The table below lists the bulk modulus, longitudinal speed of sound, formation energy and volume per atom of 8 crystals that contain gold, all calculated with SevenNet-l3i5 in SevenNet 0.13.0.

```
crystal              bulk modulus (GPa)  longitudinal speed of sound (km/s)  formation energy (eV/atom)  volume per atom (Å³)
Al2AgAuO4 (C2/m)                  161.9                               5.668                       −1.94                 11.52
Zr5AuSn3 (P6_3/mcm)               104.1                               4.373                       −0.58                 22.16
Al7GaAu4 (P-43m)                   96.1                               3.940                       −0.42                 18.71
AuPt7 (Fm-3m)                     227.7                               3.809                        0.03                 15.96
CoAuSe4 (P2_1/c)                   78.5                               3.572                       −0.11                 19.84
NiCu2AuSn4 (P3m1)                  82.4                               3.474                       −0.12                 19.74
InCoAu2 (P3m1)                    126.3                               3.218                        0.26                 17.20
InCuAu2 (P3m1)                     91.0                               2.821                        0.06                 18.05
```

Of all the entries, AuPt7 has the highest bulk modulus, at 227.7 GPa, and CoAuSe4 has the lowest, at 78.5 GPa. If you sort by bulk modulus, you will see the volume per atom fall as the bulk modulus rises for most of the crystals, though not for every one. For Zr5AuSn3 and NiCu2AuSn4 the rule breaks down. The bulk modulus is 104.1 GPa for Zr5AuSn3 and 82.4 GPa for NiCu2AuSn4, while the volume per atom is 22.16 Å³ for Zr5AuSn3 and 19.74 Å³ for NiCu2AuSn4, so the volume per atom of Zr5AuSn3 is larger.